The table gives calculated values of the formation energy, density and volume per atom for 20 crystals of space group P-43m. The calculations were done in Quantum ESPRESSO with PBEsol. The column with the mean atomic mass follows from the formula alone and is not a calculated result.

```
crystal      mean atomic mass (u)  formation energy (eV/atom)  density (g/cm³)  volume per atom (Å³)
CdHg3Te4                   153.07                     -0.1823              7.4                34.540
AlIn3Sb4                   107.31                     -0.0851              5.4                33.108
TaAg3Se4                   102.56                     -0.3739              6.0                28.468
Ge3Sn4C                     88.09                      0.3548              5.9                24.935
RbHfCu3Se4                  85.61                     -0.5369              5.4                26.520
Na2Zn3Te4                   83.61                     -0.3943              4.7                29.516
Ti4Pd3PtGe4                 83.03                     -0.7247              8.1                17.035
Ga3InAs4                    77.96                     -0.2668              5.4                23.988
GeSn4C3                     72.94                      0.7906              6.5                18.663
Cu4Br3Cl                    66.17                     -0.3413              5.2                20.960
Rb4MoS4                     62.90                     -0.8668              3.3                31.920
Ga4AsP3                     55.84                     -0.3783              4.5                20.701
In3BN4                      51.41                     -0.0740              6.9                12.343
Ga4PN3                      43.99                     -0.3640              5.5                13.338
Zr3SiC4                     43.73                     -0.0115              5.0                14.550
Ca4Cl5F3                    32.88                     -2.8354              2.7                20.490
B4SbP3                      32.24                     -0.1283              4.1                12.946
Li4Al4Si3Ge                 24.38                     -0.2369              2.4                17.189
TiAl3N4                     23.11                     -1.3420              3.5                10.903
AlB3P4                      22.91                     -0.2200              2.8                13.666
```

The volume per atom ranges from 10.903 Å³ for TiAl3N4 up to 34.540 Å³ for CdHg3Te4. There is a general tendency for the mean atomic mass and the volume per atom to rise together, so a higher mean atomic mass usually comes with a larger volume per atom. In3BN4 departs from this tendency: its mean atomic mass is higher than that of Li4Al4Si3Ge (51.41 u against 24.38 u), yet its volume per atom is smaller (12.343 Å³ against 17.189 Å³). Na2Zn3Te4 and Ti4Pd3PtGe4 have nearly the same mean atomic mass (83.61 u and 83.03 u), but their volume per atom is clearly different, 29.516 Å³ for Na2Zn3Te4 and 17.035 Å³ for Ti4Pd3PtGe4.